Elastic constant C13, band gap, Debye temperature and elastic constant C44 for crystals that contain barium

The table below gives calculated elastic constant C13, band gap, Debye temperature and elastic constant C44 for 7 crystals that contain barium, obtained with PBE+D3(BJ) as implemented in CP2K 2026.2.

\begin{tabular}{lrrrrr}
\hline
crystal & structure & C13 (GPa) & band gap (eV) & elastic Debye temperature (K) & C44 (GPa) \\
\hline
BaSi2 & P6/mmm & 33.5 & 0.00 & 258 & 48.96 \\
BaAlSi & P-6m2 & 22.4 & 0.00 & 354 & 39.57 \\
BaAlGe & P-6m2 & 20.9 & 0.00 & 301 & 36.21 \\
Ba3Si2 & P4\_32\_12 & 24.6 & 0.40 & 199 & 24.13 \\
Ba3Ge2 & P4\_32\_12 & 20.1 & 0.39 & 177 & 21.48 \\
K2BaS2 & P-3m1 & 20.3 & 2.75 & 231 & 17.14 \\
BaHgO2 & R-3m & 39.1 & 2.25 & 156 & 4.31 \\
\hline
\end{tabular}

Of the crystals in the table, 3 contain silicon. Their mean band gap is 0.13 eV, whereas the others average 1.35 eV. There is a broad tendency for a higher elastic constant C44 to go with a smaller band gap. One counter-example is Ba3Si2, whose elastic constant C44 of 24.13 GPa is higher than the 21.48 GPa of Ba3Ge2. Even so, its band gap is larger, at 0.40 eV compared with 0.39 eV.

PBE+D3(BJ) tends to give band gaps smaller than those measured.